# Calculated change in volume per atom and maximum atomic spin moment of antimony-doped crystals

Listed below are the change in volume per atom and maximum atomic spin moment of 7 antimony-doped crystals, as calculated using PBE and the VASP code.

| crystal | crystal structure | defect | change in volume (%) | max. spin moment of an atom (μB) |
|---|---|---|---|---|
| ZnS | P6_3mc | Sb-doped, cell of 32 atoms | 3.258 | 0.235 |
| SiO2 | R32 | Sb-doped, cell of 27 atoms | 5.089 | 0.215 |
| HfSnSe2S2 | C2 | Sb-doped, cell of 30 atoms | 0.979 | 0.109 |
| TiMnO3 | R-3 | Sb-doped, cell of 40 atoms | 2.208 | 4.327 |
| CsLaS2 | R-3m | Sb-doped, cell of 28 atoms | 2.458 | 0.264 |
| MgCd2S3 | I-4m2 | Sb-doped, cell of 30 atoms | 2.382 | 0.218 |
| Ni2SiO4 | spinel | Sb-doped, cell of 28 atoms | 5.760 | 1.565 |

The largest maximum atomic spin moment in the table is that of Sb-doped TiMnO3, at 4.327 μB, whereas Sb-doped HfSnSe2S2, at 0.109 μB, has the smallest. We find no systematic dependence of the change in volume per atom on the maximum atomic spin moment among these crystals.